# Mean nearest-neighbour distance and band gap across crystals that contain magnesium

The numbers below are calculated, not measured. They give mean nearest-neighbour distance and band gap for 18 crystals that contain magnesium, from WC runs in SIESTA 5.4.2. I didn't calculate the mean atomic mass. It's taken from the formula of each crystal.

| crystal | structure | mean atomic mass (u) | mean nearest-neighbour distance (Å) | band gap (eV) |
|---|---|---|---|---|
| MgScNO | P4/mmm | 25 | 2.1932 | 0.8 |
| MgS | NiAs type | 28 | 2.6167 | 3.3 |
| Mg2ZrO4 | spinel | 29 | 2.0172 | 4.5 |
| MgS2 | R-3m | 29 | 2.2780 | 0.8 |
| MgZnO2 | P3m1 | 30 | 1.9779 | 1.8 |
| Ba2MgB2O6 | R-3m | 38 | 1.7069 | 4.8 |
| Mg3ZnSeS3 | Pmm2 | 39 | 2.4180 | 2.6 |
| MgCu2SnS4 | I-4 | 50 | 2.3330 | 0.4 |
| Mg5HgSe2S4 | P3m1 | 51 | 2.4918 | 1.4 |
| MgSe | rock salt | 52 | 2.7480 | 1.9 |
| Mg3Sn2As2O2 | I4/mmm | 55 | 2.4625 | 0.0 |
| MgCd3S4 | Amm2 | 61 | 2.4976 | 1.5 |
| MgCd5S6 | Cm | 65 | 2.5014 | 1.5 |
| Mg7Te5SeS | Cm | 66 | 2.6611 | 2.1 |
| Mg3Au | P-6m2 | 67 | 2.8785 | 0.0 |
| Mg3Pb2As2O2 | I4/mmm | 74 | 2.4796 | 0.0 |
| MgSnSe2 | P4/mmm | 75 | 2.8965 | 0.0 |
| Y3MgTl2 | P-3m1 | 117 | 3.1588 | 0.0 |

Mean atomic mass and mean nearest-neighbour distance tend to go together. Where the mean atomic mass is higher, the mean nearest-neighbour distance is usually larger too. MgS and MgCu2SnS4 are a counterexample. With 50 u against 28 u, MgCu2SnS4 has the higher mean atomic mass. But its mean nearest-neighbour distance is smaller: 2.3330 Å, against 2.6167 Å for MgS. Mg3Pb2As2O2 does not follow the tendency either, compared with MgSe. Its mean atomic mass is higher, at 74 u against 52 u. Its mean nearest-neighbour distance is smaller, though, at 2.4796 Å against 2.7480 Å. Of all these crystals, Y3MgTl2 has the largest mean nearest-neighbour distance and Ba2MgB2O6 the smallest. The values are 3.1588 Å and 1.7069 Å. These calculations do not show whether all of these crystals can be made. Some exist only on paper.